**Results for crystals of three elements: formation energy, density and volume per atom**

The following 18 crystals of three elements were calculated with PET-MAD-S 1.6 in UPET 0.3.1, and the table gives their formation energy, density and volume per atom.

| crystal | structure | formation energy (eV/atom) | density (g/cm³) | volume per atom (Å³) |
|---|---|---|---|---|
| AlGa4As5 | I-4m2 | -0.4781 | 4.95 | 22.8 |
| NaBH4 | Cmcm | -0.3294 | 1.07 | 9.8 |
| Al6CuPt2 | P-3m1 | -0.7033 | 6.74 | 16.8 |
| ZnCd3Te4 | Cm | -0.5719 | 5.67 | 33.4 |
| InAu2Sb | P-6m2 | -0.1539 | 11.56 | 22.6 |
| ZnRuP2 | R3m | -0.1525 | 5.07 | 18.7 |
| TaNbAl6 | P-6m2 | -0.2356 | 5.76 | 15.7 |
| Zn2SeS | F-43m | -0.9352 | 4.75 | 21.1 |
| AlBP2 | P3m1 | -0.2794 | 2.60 | 15.9 |
| HfTi7S8 | P-6m2 | -1.6784 | 5.25 | 15.2 |
| SrAlGa | P-6m2 | -0.4674 | 3.88 | 26.3 |
| Zr3WSi4 | Pm | -0.7065 | 7.18 | 16.5 |
| Al3Ga5C6 | Pm | 0.1733 | 4.95 | 12.0 |
| ZrHfN2 | P-6m2 | -1.9526 | 10.50 | 11.8 |
| AgSbSe2 | R-3m | -0.2131 | 6.73 | 23.9 |
| ZnCd4Te5 | R3m | -0.5723 | 5.66 | 33.8 |
| Al3BiAs2 | P3m1 | -0.3490 | 4.72 | 25.8 |
| Zn5Se4S | I-4m2 | -0.8977 | 5.08 | 22.1 |

The density and the formation energy show no consistent trend with respect to each other here. For the 3 crystals in the table that contain sulfur, the formation energy averages -1.1704 eV/atom. The remaining crystals average -0.4661 eV/atom.